# Crystals that contain cobalt: calculated densities of states near the Fermi level

The densities of states near the Fermi level given here for 13 crystals that contain cobalt were obtained by calculation, with PBEsol as the method and SIESTA 5.4.2 as the code. The structures used here were relaxed beforehand with PBE, a separate method from the one used for the properties. No calculation is needed for the mean atomic mass, since it follows from the formula alone.

| crystal | structure | DOS within 0.2 eV of the Fermi level (states/eV per atom) | mean atomic mass (u) |
|---|---|---|---|
| Al2CoRu | P4/mmm | 0.579 | 53.49 |
| Co2NiSi6 | I4/mmm | 0.254 | 38.34 |
| Co2RhW | P4/mmm | 0.690 | 101.15 |
| MnCoPd3Pt3 | P-4m2 | 1.329 | 127.30 |
| LuGa5Co | P4/mmm | 0.296 | 83.22 |
| VCo2Si6 | P-3m1 | 0.391 | 37.48 |
| ZnCo4Pb | P-6m2 | 1.613 | 84.72 |
| Co3Pt2Mo5 | P4/mmm | 0.694 | 104.67 |
| MnCoPd3Pt3 | Pmm2 | 1.269 | 127.30 |
| CoSi2 | fluorite | 0.355 | 38.37 |
| Co2NiSi6 | P-3m1 | 0.230 | 38.34 |
| AlCoAgSb | Pmn2_1 | 0.561 | 78.89 |
| CoAs2 | Pnnm | 0.364 | 69.59 |

Looking at the density of states near the Fermi level column, ZnCo4Pb stands at the top with 1.613 states/eV per atom, whereas Co2NiSi6 (P-3m1), at 0.230 states/eV per atom, has the lowest density of states near the Fermi level of the table. Comparing the columns shows that a higher density of states near the Fermi level mostly accompanies a higher mean atomic mass, even if the pattern has exceptions. Not every pair fits the tendency. The mean atomic mass of LuGa5Co (83.22 u) is higher than that of Al2CoRu (53.49 u), but the density of states near the Fermi level of LuGa5Co, 0.296 states/eV per atom, is lower than the 0.579 states/eV per atom found for Al2CoRu. Likewise, Co3Pt2Mo5 has a higher mean atomic mass than ZnCo4Pb (104.67 u against 84.72 u), and still the density of states near the Fermi level of Co3Pt2Mo5 is lower, with 0.694 states/eV per atom compared with 1.613 states/eV per atom. A mean density of states near the Fermi level of 1.097 states/eV per atom is found for the 3 crystals that contain platinum, and one of 0.533 states/eV per atom for the remaining crystals.